Using VASP at the DD-RSH-CAM level, we calculated the minimum direct gaps of 13 crystals of three elements. The values are listed below. The crystal structures had been relaxed with r2SCAN before these calculations were carried out. The mean atomic mass is not a result of the calculations. It follows directly from the chemical formula.

| crystal | structure | minimum direct gap (eV) | mean atomic mass (u) |
|---|---|---|---|
| Ba2SeS | R-3m | 3.7 | 96.4 |
| Mg3ZnTe4 | P-43m | 3.2 | 81.1 |
| Sr2SeS | R-3m | 4.4 | 71.6 |
| MgHfN2 | I4_1/amd | 1.9 | 57.7 |
| Ca2SeS | R-3m | 4.6 | 47.8 |
| ZnAgF3 | cubic perovskite | 7.7 | 46.0 |
| MgZn3S4 | P-43m | 4.3 | 43.6 |
| Mg2SeS | P-4m2 | 4.6 | 39.9 |
| Mg2SeS | R-3m | 4.0 | 39.9 |
| ZnGeO3 | R-3 | 6.3 | 37.2 |
| CaMoO4 | I4_1/a | 6.5 | 33.3 |
| MgGeO3 | R-3 | 8.0 | 29.0 |
| GaAl3N4 | R-3m | 6.2 | 25.8 |

Crystals with a larger minimum direct gap tend to have a lower mean atomic mass, although the trend is not perfect. Ca2SeS and Mg2SeS (R-3m) go against this tendency. The minimum direct gap is larger for Ca2SeS (4.6 eV) than for Mg2SeS (R-3m) (4.0 eV), whereas the mean atomic mass of Ca2SeS, 47.8 u, is higher than that of Mg2SeS (R-3m), 39.9 u. Averaged over the 3 crystals that contain oxygen, the minimum direct gap is 6.9 eV. The remaining crystals average 4.5 eV.